Below are the refractive index and minimum optical phonon frequency of 12 crystals of two elements. All values were calculated with PBEsol in VASP.

\begin{tabular}{lrrr}
\hline
crystal & structure & long-wavelength refractive index & min. optical phonon at Γ (cm⁻¹) \\
\hline
CO2 & C222\_1 & 1.8 & -113 \\
ZnCl2 & Pnnm & 2.0 & 14 \\
MgSe & P4\_2/mnm & 2.1 & 23 \\
CsCl & P6\_3/mmc & 1.5 & 28 \\
RbBr & P6\_3/mmc & 1.5 & 32 \\
SiO2 & C2 & 1.4 & 48 \\
AgH & wurtzite & 3.3 & 56 \\
La2Se3 & P-3m1 & 2.9 & 68 \\
CsO & Immm & 1.8 & 70 \\
HfO2 & Pbcn & 2.2 & 103 \\
Rb2O & antifluorite & 1.9 & 107 \\
SiO2 & rutile & 1.9 & 217 \\
\hline
\end{tabular}

Across the table, the refractive index gave no clear indication of the minimum optical phonon frequency.

Where the table showed a negative phonon frequency, this stood for an imaginary frequency, and the structure was therefore not stable in this form.